**Sheets that contain selenium: minimum direct gap and interlayer binding energy**

The table below holds minimum direct gap and interlayer binding energy for 11 sheets that contain selenium. All values were calculated with rev-vdW-DF2 using Quantum ESPRESSO.

| crystal | form | minimum direct gap (eV) | binding energy of the two layers (J/m²) |
|---|---|---|---|
| Bi2Te2Se | parallel, Te over Te | 0.57 | 0.316 |
| MoTeSe | parallel, Te over a hollow | 0.77 | 0.348 |
| WTeSe | turned 180°, Se over a hollow | 0.85 | 0.293 |
| MoSeS | parallel, S over a hollow | 0.94 | 0.347 |
| In2SeS | parallel, S over a hollow | 1.09 | 0.247 |
| SnSeS | turned 180°, Se over Se | 1.15 | 0.271 |
| MoSe2 | turned 180°, Se over a hollow | 1.49 | 0.309 |
| HfSeS | turned 180°, Se over S | 1.52 | 0.196 |
| GaSe | turned 180°, Se over Se | 1.59 | 0.159 |
| WSe2 | turned 180°, Se over Se | 1.63 | 0.218 |
| GeSe | parallel, Ge over Se | 1.85 | 0.153 |

- In most rows a higher interlayer binding energy goes with a smaller minimum direct gap.
- MoSe2 vs In2SeS: the interlayer binding energy of MoSe2 is higher (0.309 J/m² vs 0.247 J/m²), its minimum direct gap larger (1.49 eV vs 1.09 eV). Contrary to the trend.
- Crystals that contain tellurium: 3, mean minimum direct gap 0.73 eV. All others: mean 1.41 eV.